## Calculated band gaps of crystals that contain oxygen

We calculated the band gaps of 14 crystals that contain oxygen with r2SCAN, using Quantum ESPRESSO, and collect the results in the table below. The mean atomic mass is included for reference and is fixed by the formula, independent of the calculations.

| crystal | band gap (eV) | mean atomic mass (u) |
|---|---|---|
| Li2O (antifluorite) | 5.77 | 9.96 |
| LiLaV2O7 (I-4m2) | 0.63 | 32.70 |
| Rb2TaNbO6 (Pmm2) | 2.62 | 54.08 |
| BaSr2Hf3O9 (P-3m1) | 4.01 | 66.14 |
| LiNbO3 (cubic perovskite) | 2.15 | 29.57 |
| Y2O3 (Ia-3) | 4.61 | 45.16 |
| AgNbO3 (cubic perovskite) | 1.84 | 49.75 |
| LiAgO (half-Heusler) | 0.00 | 43.60 |
| TiO2 (P4_2/mnm) | 2.35 | 26.62 |
| Ba2YNbO6 (Fm-3m) | 3.55 | 55.25 |
| CaO (rock salt) | 4.27 | 28.04 |
| ZrHf2TiO8 (P-42m) | 3.96 | 52.01 |
| BaCO3 (R3m) | 5.18 | 39.47 |
| La2ScAlO6 (P4/mmm) | 3.32 | 44.58 |

Of all entries, the band gap is largest for Li2O, at 5.77 eV, and smallest for LiAgO, at 0.00 eV. The band gap does not follow the mean atomic mass in any clear way across the table.